This table collects calculated effective hole mass, minimum direct gap and effective electron mass for 16 crystals that contain antimony. The method throughout is LAK, and the program is VASP 6.6.1.

```
crystal,structure,hole mass (mₑ),minimum direct gap (eV),electron mass (mₑ)
AlGa6Sb7,Imm2,0.06,0.36,0.02
AlGa3Sb4,Cm,0.08,0.37,0.03
GaAlSb2,P-4m2,0.12,0.85,0.13
CsZnSb,P-6m2,0.13,0.76,0.07
Al5Sb3As2,I-4m2,0.23,1.37,0.18
Al2SbAs,R3m,0.23,1.01,0.14
Al3GaSbAs3,Ima2,0.23,1.05,0.16
Al3InSbAs3,Ima2,0.25,1.21,0.12
BaMg2Sb2,P-3m1,0.28,1.98,0.36
KBeSb,P6_3/mmc,0.29,1.69,0.49
Cs2AgSbBr6,Fm-3m,0.39,2.39,0.29
Cs2AgSbCl6,Fm-3m,0.45,2.91,0.38
Sr2BiSbO6,C2/m,1.07,3.58,0.45
Na3SbS4,I-43m,1.07,2.73,0.92
ScSbO4,Cmmm,1.73,2.48,0.37
Mg2Sb2O7,C2/m,4.16,3.31,0.36
```

The minimum direct gap and the effective electron mass tend to go together here. Where the minimum direct gap is larger, the effective electron mass is mostly larger as well. Compare Mg2Sb2O7 with KBeSb: the minimum direct gap of Mg2Sb2O7 is larger (3.31 eV against 1.69 eV), while its effective electron mass is smaller (0.36 mₑ against 0.49 mₑ). This runs against the tendency. Among these crystals the effective electron mass is largest for Na3SbS4 and smallest for AlGa6Sb7, with values of 0.92 mₑ and 0.02 mₑ.